Table of net spin moment per atom and density of states near the Fermi level: films that contain cobalt

Calculations with LDA in GPAW give the net spin moment per atom and density of states near the Fermi level of the 7 films that contain cobalt collected in the table. The crystal structures had been relaxed beforehand with another method, PBE.

```
crystal       crystal structure                     film  net moment per atom (μB)  DOS within 0.2 eV of the Fermi level (states/eV per atom)
ZrCoH3(100)                Cmcm                    5.3 Å                      0.06                                                        0.5
CoCuAg(0001)                  –  13 Å, Ag at the surface                      0.54                                                        0.9
CoPd(111)                     –   8 Å, Pd at the surface                      0.94                                                        0.9
CoCu2(0001)                   –  13 Å, Cu at the surface                      0.52                                                        1.0
CoCuAu(0001)                  –  13 Å, Au at the surface                      0.55                                                        1.0
AlCo(11-20)                R-3m                    5.4 Å                      0.36                                                        1.0
Co2Ru3(001)                   –  10 Å, Co at the surface                      0.49                                                        1.8
```

Looking down the column for net spin moment per atom, we find the largest value for CoPd(111) (0.94 μB) and the smallest for ZrCoH3(100) (0.06 μB). Ordering the crystals by density of states near the Fermi level does not bring any evident order to their net spin moment per atom.